Elastic constant C12 and elastic constant C44 of crystals of space group P3m1

Below are the elastic constant C12 and elastic constant C44 of 10 crystals of space group P3m1. The values come from PET-OMat-S calculations done in UPET, not from measurement.

| crystal | C12 (GPa) | C44 (GPa) |
|---|---|---|
| AlSbAsN | 73 | 9.43 |
| Cd6TeS5 | 40 | 14.38 |
| ZnCd5Se4S2 | 39 | 15.49 |
| Al2GaCu2 | 81 | 24.80 |
| MnZn5O6 | 101 | 34.06 |
| Al2GaAs3 | 38 | 35.48 |
| Al3CoAu | 83 | 72.41 |
| CoNiMo | 200 | 78.39 |
| GaB3P2N2 | 127 | 121.07 |
| ZrHfCrN3 | 134 | 156.73 |

In most cases, the crystal with the higher elastic constant C12 also has the higher elastic constant C44. Compare AlSbAsN and Al2GaAs3: AlSbAsN has a higher elastic constant C12, 73 GPa against 38 GPa, and still its elastic constant C44 of 9.43 GPa is lower than the 35.48 GPa of Al2GaAs3. Averaged over the 3 crystals that contain nitrogen, the elastic constant C44 is 95.74 GPa. For the rest it is 39.29 GPa.

Not every crystal here is known to be makeable. Calculations of this kind cannot show that, and some of these crystals exist only on paper.